For 11 crystals of space group Cmc2_1, the table gives the density, band gap and mean nearest-neighbour distance. These values come from calculations with LDA, carried out in VASP. The mean atomic mass in the table is taken from the formula rather than from the calculations.

| crystal | density (g/cm³) | band gap (eV) | mean atomic mass (u) | mean nearest-neighbour distance (Å) |
|---|---|---|---|---|
| CsHgSbSe2S | 6.140 | 0.91 | 107.5 | 2.734 |
| Ba2InSbSe5 | 5.852 | 0.65 | 100.7 | 2.761 |
| WP2 | 9.467 | 0.00 | 81.9 | 2.259 |
| LuTaO4 | 9.186 | 3.43 | 70.0 | 1.981 |
| K2Se3 | 3.828 | 0.65 | 63.0 | 2.741 |
| TiNbMn2Fe2 | 8.411 | 0.00 | 60.4 | 2.407 |
| GaInS3 | 4.361 | 1.65 | 56.1 | 2.315 |
| LaSbO4 | 6.778 | 2.43 | 54.1 | 2.028 |
| GaInO3 | 6.485 | 1.54 | 46.5 | 1.908 |
| Na2SiO3 | 2.745 | 4.00 | 20.3 | 1.829 |
| Si2N2O | 2.813 | 4.95 | 20.0 | 1.662 |

There is a tendency here: where the mean atomic mass is higher, the mean nearest-neighbour distance is mostly larger as well. LuTaO4 does not fit this tendency: its mean atomic mass is higher than that of GaInS3 (70.0 u against 56.1 u), yet its mean nearest-neighbour distance is smaller (1.981 Å against 2.315 Å). We see the same kind of departure with WP2 and K2Se3. Here the mean atomic mass is higher for WP2 (81.9 u) than for K2Se3 (63.0 u), and still the mean nearest-neighbour distance of WP2 is smaller, at 2.259 Å as opposed to 2.741 Å for K2Se3. As a rule, band gaps from LDA fall below the measured ones.